## Results for maximum gap near the Fermi level and maximum atomic spin moment of point defects in crystals that contain oxygen

The maximum gap near the Fermi level and maximum atomic spin moment of 12 point defects in crystals that contain oxygen have been calculated with PBE, using Quantum ESPRESSO. The results are collected in the following table. All calculations were performed on structures previously relaxed with PBEsol.

| crystal | crystal structure | defect | max. gap near the Fermi level (eV) | max. spin moment of an atom (μB) |
|---|---|---|---|---|
| CsReO4 | I4_1/amd | W-doped, cell of 24 atoms | 4.06 | 0.201 |
| Ba4Nb2O9 | P6_3/m | Ba vacancy (site 3 of 3), cell of 29 atoms | 4.02 | 0.227 |
| LuYTa2O8 | P2 | Ti-doped, cell of 24 atoms | 3.66 | 0.117 |
| Sc2GaInO6 | R3 | Cd-doped, cell of 40 atoms | 3.38 | 0.118 |
| BaSb2O6 | P-31m | Hf-doped, cell of 27 atoms | 2.96 | 0.125 |
| ScAlGa2O6 | R3 | 16.7% N | 2.69 | 0.557 |
| LaYNb2O8 | C2 | Mo-doped, cell of 24 atoms | 2.54 | 0.419 |
| Ta2O5 | C2/c | 10% N | 2.08 | 0.519 |
| LiTaO3 | R3c | Ru-doped, cell of 40 atoms | 1.12 | 1.404 |
| BaSnO3 | cubic perovskite | Tl-doped, cell of 40 atoms | 0.60 | 0.263 |
| Sr3VMnO8 | R3m | Sr vacancy (site 1 of 3), cell of 25 atoms | 0.54 | 0.834 |
| WMoO6 | P4/n | 4.17% N | 0.37 | 0.322 |

- The smallest maximum atomic spin moment was calculated for Ti-doped LuYTa2O8 and the largest for Ru-doped LiTaO3, with values of 0.117 μB and 1.404 μB respectively.
- Where the maximum atomic spin moment is larger, the maximum gap near the Fermi level is mostly smaller.
- Against the trend, a larger maximum atomic spin moment is found for ScAlGa2O6 with 16.7% N than for Tl-doped BaSnO3 (0.557 μB and 0.263 μB), whereas the maximum gap near the Fermi level of ScAlGa2O6 with 16.7% N is larger: 2.69 eV, compared with 0.60 eV.